### Distance to the site's neighbours and change in volume per atom across point defects in crystals that contain selenium

The table we put together listed the distance to the site's neighbours and change in volume per atom of 8 point defects in crystals that contain selenium, all calculated with vdW-DF3-opt2 in Quantum ESPRESSO 7.5.

```
crystal      crystal structure                      defect  mean distance to neighbours (Å)  change in volume (%)
Ge8Se7S                     Pm   I-doped, cell of 32 atoms                             3.00                 0.860
Bi4As2Se3                P-3m1  Ge-doped, cell of 36 atoms                             2.96                -0.903
Zn5Cd2Se2S5                R3m                      25% Sb                             2.68                 1.242
MoSe2                 P6_3/mmc  Sc-doped, cell of 24 atoms                             2.61                 1.514
GaSe                     P-6m2  Ag-doped, cell of 32 atoms                             2.53                -0.357
InSe                     P-6m2  Al-doped, cell of 32 atoms                             2.52                -0.999
GaCuSe2                  I-42d  Mo-doped, cell of 32 atoms                             2.42                 2.256
PbSe2                   I4/mcm   P-doped, cell of 24 atoms                             2.30                -0.936
```

We looked for a link between distance to the site's neighbours and change in volume per atom and, for these crystals, did not find a clear one. Looking down the distance to the site's neighbours column, I-doped Ge8Se7S came out on top with 3.00 Å, while P-doped PbSe2 was at the other end with 2.30 Å.